Computed values: ionisation energy and surface energy of films that contain germanium

The table lists 11 films that contain germanium with their ionisation energy and surface energy. All values were calculated with PBEsol in Quantum ESPRESSO.

```
crystal            crystal structure    film  ionisation energy (eV)  surface energy (J/m²)
ZnGeN2(100)                   Pna2_1  10.9 Å                    5.56                    1.8
Ge2N2O(010)                   Cmc2_1   5.8 Å                    6.44                    1.6
GeSnO4(001)                   P2_1/c   7.4 Å                    7.41                    1.5
MgGeN2(11-20)                   P3m1   8.0 Å                    4.95                    1.2
MgGeO3(001)                     C2/c  10.2 Å                    6.34                    1.1
ZrGeTe4(110)                  Cmc2_1  11.5 Å                    4.74                    0.6
CdGeN2(11-20)                   P3m1   9.8 Å                    5.02                    0.6
GeSn2C(11-20)                    R3m   3.9 Å                    4.60                    0.6
GeSn2Te2Se(11-20)               P3m1   6.4 Å                    4.53                    0.4
Ge4TeSeS2(010)                    Cm   7.9 Å                    4.85                    0.3
Ge4SnTe4S(11-20)                 R3m   4.2 Å                    4.62                    0.3
```

Compare the surface energy with the ionisation energy. In most cases the crystal whose surface energy is higher also has the higher ionisation energy. GeSn2C(11-20) and Ge4TeSeS2(010) break the pattern. With 0.6 J/m² against 0.3 J/m², GeSn2C(11-20) has the higher surface energy. Its ionisation energy of 4.60 eV is lower than the 4.85 eV of Ge4TeSeS2(010).